**Comparison of crystals with the rock-salt structure that contain tellurium by calculated band gap, shortest interatomic distance and volume per atom**

The band gap, shortest interatomic distance and volume per atom of 6 crystals with the rock-salt structure that contain tellurium are listed in the table below. All values were calculated with PBEsol in the unnamed plane-wave code.

```
crystal  band gap (eV)  shortest distance (Å)  volume per atom (Å³)
BeTe               0.0                   2.65                 18.64
CdTe               0.0                   3.00                 27.01
SnTe               0.2                   3.15                 31.09
PbTe               0.7                   3.22                 33.42
SrTe               1.6                   3.30                 36.05
BaTe               1.5                   3.47                 41.81
```

The largest volume per atom in the table is found for BaTe (41.81 Å³), and the smallest volume per atom for BeTe (18.64 Å³). The ranking by shortest interatomic distance coincides without exception with the ranking by volume per atom.